# Effective electron mass, effective hole mass, minimum optical phonon frequency and maximum zone-centre phonon frequency without LO shift of crystals that contain sulfur

The effective electron mass, effective hole mass, minimum optical phonon frequency and maximum zone-centre phonon frequency without LO shift given here for 12 crystals that contain sulfur were obtained by calculation, using PBEsol as implemented in VASP.

```
crystal     structure  electron mass (mₑ)  hole mass (mₑ)  min. optical phonon at Γ (cm⁻¹)  max. phonon at Γ, no LO shift (cm⁻¹)
CdSe4S         Pmn2_1                 0.4             0.5                            −39.5                                430.49
BaMoS4         I4_1/a                 1.5             1.1                            −33.7                                492.49
Au2S            Pn-3m                 0.2             0.4                             18.2                                409.40
Mg3Zn5SeS7       P3m1                 0.2             0.4                             22.1                                415.18
ZnCd3Se2S2       P3m1                 0.1             0.2                             29.9                                313.90
Cd4SeS3          P3m1                 0.1             0.3                             32.1                                292.42
Cd4Te2SeS       P-42m                 0.1             0.1                             37.9                                243.21
Zn3Se2S          P3m1                 0.1             0.3                             48.3                                308.06
CdPbS2           R-3m                 0.2             0.5                             66.9                                250.99
Al2S3              Cc                 0.5             1.4                             72.1                                497.65
LiInS2            R3m                 0.4             0.8                             90.6                                418.36
ScAl2InS6          R3                 0.9             1.0                             94.8                                363.27
```

Al2S3 has the largest effective hole mass in this set, 1.4 mₑ, while Cd4Te2SeS has the smallest, 0.1 mₑ. The effective electron mass and the effective hole mass tend to go together in this table: a larger effective electron mass usually comes with a larger effective hole mass. BaMoS4 and Al2S3 go against this tendency. The effective electron mass of BaMoS4 (1.5 mₑ) is larger than that of Al2S3 (0.5 mₑ), yet its effective hole mass (1.1 mₑ) is smaller than the effective hole mass of Al2S3 (1.4 mₑ). The mean effective hole mass is 0.3 mₑ for the 6 crystals that contain selenium and 0.9 mₑ for all the others. Some entries in the phonon frequency column are negative. These stand for imaginary frequencies, and they show that the structure, as given, is not stable. The calculations say nothing about whether all of these crystals can be made, and a few of them exist only on paper.